Calculated minimum direct gap, density and volume per atom of crystals that contain strontium

The table lists the minimum direct gap, density and volume per atom of 9 crystals that contain strontium. All values were calculated with PBE+D3 in SIESTA.

```
crystal,structure,minimum direct gap (eV),density (g/cm³),volume per atom (Å³)
SrGaSnH,P3m1,0.5,5.18,22.2
SrTe,rock salt,2.8,4.83,37.0
SrSnO3,R-3,2.9,5.52,15.3
Sr3CdF8,Pm-3m,4.9,4.62,15.8
Sr2CaF6,Immm,7.0,3.95,15.4
SrSnO3,Pnma,1.7,6.10,13.8
K2SrH2Br2,P4/mmm,3.0,2.44,31.8
SrCaSn2O6,Fm-3m,0.8,5.56,13.8
SrSe,rock salt,3.0,4.52,30.6
```

Crystals with a higher density mostly have a smaller volume per atom. Compare SrTe with Sr2CaF6. The density is higher for SrTe (4.83 g/cm³ against 3.95 g/cm³). The volume per atom is larger for SrTe (37.0 Å³ against 15.4 Å³). This runs against the tendency. SrTe is denser than Sr2CaF6, although its volume per atom is larger. The reason is the atomic mass. The mean atomic mass of SrTe is 107.6 u, against 36.6 u for Sr2CaF6. Since density is mean atomic mass over volume per atom, this explains the difference.